### Computed ionisation energy, band gap and electron affinity in films that contain oxygen

For 11 films that contain oxygen, we collect here the ionisation energy, band gap and electron affinity as obtained from rev-vdW-DF2 calculations carried out in VASP 6.6.1. Before these calculations, the crystal structures had been relaxed with r2SCAN.

\begin{tabular}{lrrrrr}
\hline
crystal & crystal structure & film & ionisation energy (eV) & band gap (eV) & electron affinity (eV) \\
\hline
GeSnO4(010) & Cmmm & 6.6 Å & 7.882 & 1.4 & 6.49 \\
CaMoO4(001) & I4\_1/a & 8.5 Å & 7.611 & 3.4 & 4.26 \\
ZrHfO4(010) & Pc & 10.5 Å & 7.353 & 4.0 & 3.40 \\
SiGeO4(001) & P2\_1/c & 9.4 Å & 7.345 & 2.7 & 4.68 \\
SnSiO4(010) & Cmmm & 9.7 Å & 7.190 & 1.4 & 5.79 \\
Sc2O3(100) & C2/m & 22.5 Å & 6.769 & 3.8 & 3.01 \\
Zn3SO2(110) & Cmc2\_1 & 5.1 Å & 6.434 & 1.9 & 4.49 \\
CdGeO3(11-20) & R-3c & 5.3 Å & 6.407 & 1.2 & 5.21 \\
Ga2O3(0001) & R-3c & 4.5 Å & 6.303 & 2.2 & 4.09 \\
ZnCdO2(11-20) & P3m1 & 10.1 Å & 5.891 & 0.6 & 5.26 \\
Ta2O5(010) & Pmmn & 13.0 Å & 5.802 & 1.0 & 4.77 \\
\hline
\end{tabular}

The electron affinity ranges from 3.01 eV for Sc2O3(100) to 6.49 eV for GeSnO4(010). In most cases, a crystal with a larger electron affinity than another has a smaller band gap. Not every pair follows this pattern. Although GeSnO4(010) has a larger electron affinity than Ta2O5(010), 6.49 eV versus 4.77 eV, its band gap of 1.4 eV is larger than that of Ta2O5(010), which is 1.0 eV.